**Computed density and mean nearest-neighbour distance for crystals of space group Pmm2**

We consider 18 crystals of space group Pmm2. Their density and mean nearest-neighbour distance were calculated at the PET-OMat-S level with UPET and are listed in the table. The mean atomic mass is given for reference and follows from the formula, not from the calculations.

```
crystal       mean atomic mass (u)  density (g/cm³)  mean nearest-neighbour distance (Å)
Si5Ge2C                       37.2            3.379                               2.1719
Ti2TaVO8                      38.0            3.489                               1.8709
AlIn3SbP3                     73.3            4.497                               2.5592
Sr2LaNbO6                     50.3            4.610                               2.1165
Zn2Cd2SeS3                    66.3            4.612                               2.4442
Ga2In2Sb3P                    95.7            5.190                               2.6577
Ga5InSb5P                     91.9            5.198                               2.6487
Al5NiAg2                      51.2            5.433                               2.6172
AlGaIn2As2N2                  63.0            5.480                               2.1803
Sr2HfTiO6                     49.8            6.173                               2.1037
Ba2HfTiO6                     59.7            6.997                               2.1577
Ta3Mo5Si8                     78.0            8.436                               2.5421
ZrHfTa2Si4                    93.0            9.044                               2.7115
MnCoNiPd                      69.7            9.085                               2.4964
Fe2Co3Ni2Pd                   64.0            9.116                               2.4971
CoNiCuRh                      71.0            9.730                               2.5353
ZrTiW2N4                      70.3           11.085                               2.1691
Fe2CoCu3Pt2                   93.9           12.125                               2.5189
```

Crystals with a larger mean nearest-neighbour distance tend to have a higher mean atomic mass as well, although the trend is not strict. An example that departs from the trend is Al5NiAg2. Its mean nearest-neighbour distance of 2.6172 Å lies above the 2.1691 Å of ZrTiW2N4, yet its mean atomic mass is lower: 51.2 u against 70.3 u.